Below are maximum shift of a host atom, defect formation energy and outward shift of the neighbours for 9 point defects in crystals that contain iron. The values come from SevenNet-l3i5 calculations run in SevenNet.

| crystal | crystal structure | defect | max. shift of a host atom (Å) | defect formation energy (eV) | mean outward shift of neighbours (Å) |
|---|---|---|---|---|---|
| Fe2PdPt | I4/mmm | Pd vacancy, cell of 31 atoms | 0.159 | 1.940 | -0.13 |
| FeCo | CsCl type | Co-on-Fe antisite, cell of 32 atoms | 0.054 | 0.212 | -0.05 |
| Mn6FeCu | Pm-3 | Cu vacancy, cell of 31 atoms | 0.042 | 0.391 | -0.04 |
| Li2Fe2AsP | Cmm2 | Fe-on-Li antisite (next to 1 As, 4 Fe and 4 P), +1% biaxial strain in the (110) plane, cell of 24 atoms | 0.154 | 0.948 | -0.02 |
| Fe7Co | Im-3m | Fe-on-Co antisite, cell of 32 atoms | 0.018 | 0.087 | 0.00 |
| FePd | P4/mmm | Pd-on-Fe antisite, +1.2% biaxial strain in the (001) plane, cell of 32 atoms | 0.108 | 0.481 | 0.01 |
| FePd3 | Cu3Au type | Pd-on-Fe antisite, cell of 32 atoms | 0.050 | 0.979 | 0.05 |
| VAlFe2 | Heusler | V-on-Fe antisite, cell of 32 atoms | 0.078 | 1.306 | 0.06 |
| KFeSe2 | C2/c | Se vacancy, cell of 31 atoms | 0.422 | 1.666 | 0.21 |

The defect formation energy ranges from 0.087 eV for the Fe-on-Co antisite in Fe7Co to 1.940 eV for the Pd vacancy in Fe2PdPt. Mostly, the defect formation energy is higher in crystals whose maximum shift of a host atom is larger. Against the trend, the Fe-on-Li antisite in Li2Fe2AsP has a larger maximum shift of a host atom than the V-on-Fe antisite in VAlFe2, 0.154 Å against 0.078 Å, and a defect formation energy that is lower, 0.948 eV against 1.306 eV.